## A table of densities for crystals of three elements

We begin with a table of 14 crystals of three elements and their densities. The values come from calculations with RPBE, carried out in SIESTA 5.4.2. We should keep in mind that the mean atomic mass is taken from the formula. It is not a calculated result.

```
crystal,structure,density (g/cm³),mean atomic mass (u)
ZrWC,Ima2,11.63,96
Si2SnO6,C2,3.36,30
MgSeO4,Cmcm,3.45,28
TiTaAl2,I4/mmm,7.03,71
HfWO5,Pmn2_1,7.07,63
HfTiN2,P4/mmm,9.59,64
BaBiO3,cubic perovskite,7.27,79
ReW2Mo,Ama2,16.71,162
TiNi2B,Heusler,6.70,44
CdZnS2,P-4m2,4.15,60
GePbC2,R3m,6.62,76
ScNbO4,P2/c,4.59,34
Cu9Ag3Sn4,Pm,8.57,86
La2InRh2,P4/mbm,8.15,120
```

Crystals with a higher density tend to have a higher mean atomic mass as well. An exception is HfWO5. Its density (7.07 g/cm³) is higher than that of GePbC2 (6.62 g/cm³), while its mean atomic mass (63 u) is lower than that of GePbC2 (76 u). Although the atoms of GePbC2 are heavier, it is the less dense of the two. They take up more room, 19.06 Å³ per atom against 14.85 Å³ for HfWO5, and since density is the mean atomic mass divided by the volume per atom, this explains the difference. The density of ReW2Mo, 16.71 g/cm³, is the highest in the table, while that of Si2SnO6, 3.36 g/cm³, is the lowest. The mean density is 11.80 g/cm³ for the 3 crystals that contain tungsten, and 6.32 g/cm³ for those that do not.